## On the Young's modulus and lattice parameter a of crystals with the zinc-blende structure

For 8 crystals with the zinc-blende structure, the Young's modulus and lattice parameter a were calculated in SevenNet 0.13.0 with SevenNet-0+D3(BJ), and the table collects the results.

```json
[
  {"crystal": "HgS", "Young's modulus (GPa)": 20.9, "a (Å)": 5.9268},
  {"crystal": "ZnO", "Young's modulus (GPa)": 94.7, "a (Å)": 4.5974},
  {"crystal": "MgO", "Young's modulus (GPa)": 124.5, "a (Å)": 4.5786},
  {"crystal": "HgSe", "Young's modulus (GPa)": 21.8, "a (Å)": 6.1860},
  {"crystal": "CdO", "Young's modulus (GPa)": 44.5, "a (Å)": 5.1072},
  {"crystal": "ZnSe", "Young's modulus (GPa)": 60.5, "a (Å)": 5.6660},
  {"crystal": "BeO", "Young's modulus (GPa)": 357.2, "a (Å)": 3.7952},
  {"crystal": "HgTe", "Young's modulus (GPa)": 18.5, "a (Å)": 6.5586}
]
```

Crystals with a larger lattice parameter a mostly had a lower Young's modulus. One exception was HgSe: its lattice parameter a was larger than that of HgS (6.1860 Å against 5.9268 Å), yet its Young's modulus was higher (21.8 GPa against 20.9 GPa). HgTe had the largest lattice parameter a, 6.5586 Å, and BeO the smallest, 3.7952 Å.